We used SIESTA with optB88-vdW to calculate the density, volume per atom and formation energy of 12 crystals that contain silicon, and the table summarizes what came out.

\begin{tabular}{lrrr}
\hline
crystal & density (g/cm³) & volume per atom (Å³) & formation energy (eV/atom) \\
\hline
Si4Ge2PbC3 (R3m) & 5.216 & 15.944 & 0.14 \\
Mg8Si2GeSn (I4/mmm) & 2.668 & 22.925 & -0.23 \\
HfVSi2 (Pmmm) & 7.596 & 15.610 & -0.24 \\
ZrVSi2 (Pmmm) & 5.184 & 15.884 & -0.28 \\
CoPdSi2 (Pmmn) & 6.939 & 13.253 & -0.29 \\
NbMoSi4 (Cmme) & 5.723 & 14.566 & -0.32 \\
CoNi3Pt2Si6 (P4mm) & 8.426 & 13.035 & -0.38 \\
Ni3Pt2RuSi6 (P4mm) & 8.622 & 13.415 & -0.39 \\
ZrTi2TaSi4 (Cmmm) & 6.150 & 16.209 & -0.39 \\
Pd4Si3Ge (P2\_1) & 7.638 & 15.831 & -0.41 \\
ZrHfSiGe (P2\_1/m) & 8.440 & 18.221 & -0.74 \\
ZrIrSi (Pnma) & 10.506 & 16.413 & -1.09 \\
\hline
\end{tabular}

The density is highest for ZrIrSi (10.506 g/cm³) and lowest for Mg8Si2GeSn (2.668 g/cm³). The density tends to run against the formation energy, being lower for most crystals whose formation energy is higher. A counterexample is HfVSi2, whose formation energy (−0.24 eV/atom) is higher than that of NbMoSi4 (−0.32 eV/atom) but whose density (7.596 g/cm³) is higher than the value for NbMoSi4 (5.723 g/cm³).